Calculated formation energy and minimum direct gap for crystals of four elements

Using Quantum ESPRESSO, the formation energy and minimum direct gap of the 9 crystals of four elements collected in this table were computed with LDA. The column of mean atomic masses is derived from the formulas rather than computed.

| crystal | structure | formation energy (eV/atom) | mean atomic mass (u) | minimum direct gap (eV) |
|---|---|---|---|---|
| Ga5InAs3P3 | P3m1 | -0.2999 | 65.1 | 0.192 |
| Y2ScGaN4 | R3m | -1.6278 | 43.6 | 1.238 |
| ZrGe2SnO6 | P4/mmm | -1.8153 | 45.1 | 1.681 |
| MgZn2CdO4 | Pm | -1.8515 | 41.4 | 0.703 |
| TiSnPb2O6 | P4mm | -2.1775 | 67.7 | 2.366 |
| HfTiGe2O6 | Fm-3m | -2.3904 | 46.8 | 1.770 |
| Ba2TiSnO6 | P4/mmm | -3.0411 | 53.7 | 2.096 |
| Sr2HfTiO6 | Amm2 | -3.6351 | 49.8 | 2.854 |
| LaYAl2O6 | R32 | -3.7168 | 37.8 | 4.576 |

Among these crystals, LaYAl2O6 has the largest minimum direct gap, 4.576 eV, and Ga5InAs3P3 the smallest minimum direct gap, 0.192 eV. Moving to entries with a larger minimum direct gap, one usually finds that the formation energy is lower. An exception is Y2ScGaN4: its minimum direct gap (1.238 eV) is larger than that of MgZn2CdO4 (0.703 eV), yet its formation energy, -1.6278 eV/atom, is higher than that of MgZn2CdO4 (-1.8515 eV/atom).